Density, mean nearest-neighbour distance and electronic permittivity for a set of crystals of three elements

The density, mean nearest-neighbour distance and electronic permittivity of 9 crystals of three elements are given in the table below. None of these values is measured: each was calculated with PBE in Quantum ESPRESSO 7.5.

| crystal | density (g/cm³) | mean nearest-neighbour distance (Å) | electronic relative permittivity |
|---|---|---|---|
| BC2N (Pmm2) | 3.423 | 1.55 | 5.7 |
| AlBN2 (P3m1) | 3.265 | 1.65 | 4.9 |
| LiPF6 (R-3) | 2.656 | 1.69 | 1.9 |
| YCuO2 (P6_3/mmc) | 4.900 | 1.95 | 4.9 |
| YTaO4 (P2/c) | 7.346 | 1.99 | 4.6 |
| ScHF2 (P4/mmm) | 2.169 | 1.99 | 2.8 |
| Ca3MgF8 (Immm) | 2.727 | 2.13 | 2.1 |
| CaHCl (P4/nmm) | 2.338 | 2.50 | 3.5 |
| K2HfCl6 (Fm-3m) | 2.907 | 2.72 | 2.8 |

Broadly speaking, the electronic permittivity and the density rise together, though there are some exceptions. One exception concerns BC2N and YTaO4. The electronic permittivity is higher for BC2N (5.7) than for YTaO4 (4.6), while the density of BC2N, at 3.423 g/cm³, is lower than that of YTaO4, at 7.346 g/cm³. Another case that does not fit is ScHF2 against LiPF6. Although ScHF2 has the higher electronic permittivity, at 2.8 rather than 1.9, its density of 2.169 g/cm³ is lower than the 2.656 g/cm³ calculated for LiPF6. The density is highest for YTaO4, at 7.346 g/cm³, and lowest for ScHF2, at 2.169 g/cm³. The mean density is 2.517 g/cm³ for the 3 crystals that contain fluorine and 4.030 g/cm³ for all the others.